## Elastic constant C12, elastic constant C33, effective electron mass and Young's modulus of crystals that contain nitrogen

Calculations with GFN1-xTB in tblite gave the elastic constant C12, elastic constant C33, effective electron mass and Young's modulus of 9 crystals that contain nitrogen. The table below shows the results. Calculations of this kind do not show whether all of these crystals can be made. Some of them exist only on paper.

```
crystal,C12 (GPa),C33 (GPa),electron mass (mₑ),Young's modulus (GPa)
Si2PbN4 (R3m),86,268.8,0.3,275
GaB4P2N3 (R3m),128,492.5,0.5,284
B3P2N (P3m1),128,542.1,0.5,348
Si4GePbN8 (R3m),92,361.1,0.5,345
Si2PbN4 (I-42d),101,196.5,0.6,167
Si4GePbN8 (I-4),128,238.6,0.9,201
Si5CN8 (I-4),198,361.8,1.0,295
HfSi4GeN8 (R3m),91,373.9,1.3,342
ZrSi5N8 (I-4),184,241.9,4.1,161
```

The elastic constant C33 and the Young's modulus tend to rise together. A higher elastic constant C33 usually goes with a higher Young's modulus. GaB4P2N3 goes against this tendency when set beside Si4GePbN8 (R3m). Its elastic constant C33 is higher (492.5 GPa against 361.1 GPa). Its Young's modulus is lower (284 GPa against 345 GPa). Averaged over the 4 crystals that contain lead, the elastic constant C33 is 266.2 GPa. Averaged over the others, it is 402.4 GPa. The elastic constant C33 ranges from 196.5 GPa for Si2PbN4 (I-42d) to 542.1 GPa for B3P2N.